Results for ionisation energy, minimum direct gap and electron affinity of films that contain chlorine

Calculated values of the ionisation energy, minimum direct gap and electron affinity are given below for 6 films that contain chlorine. They were obtained with PBE, using PySCF 2.15.1. The structures used here had previously been relaxed with PBEsol.

```
crystal         crystal structure    film  ionisation energy (eV)  minimum direct gap (eV)  electron affinity (eV)
BaPCl(010)                     Cc   4.7 Å                   3.700                     1.29                   2.406
GeSnPCl(11-20)                R3m   3.9 Å                   4.389                     1.27                   3.718
Cs2BrCl(11-20)               R-3m  10.0 Å                   5.263                     3.98                   1.286
Cd2PCl(11-20)                P3m1   8.6 Å                   5.312                     0.99                   4.325
K2BrCl(11-20)                R-3m   6.8 Å                   5.462                     3.85                   1.617
Cs2HfCl6(111)               Fm-3m  17.8 Å                   6.814                     4.25                   2.579
```

The electron affinity tends to be smaller where the minimum direct gap is larger. Comparison of Cs2HfCl6(111) with K2BrCl(11-20) shows a departure from this pattern. The minimum direct gap of Cs2HfCl6(111) is larger (4.25 eV compared with 3.85 eV), whereas its electron affinity is larger (2.579 eV compared with 1.617 eV).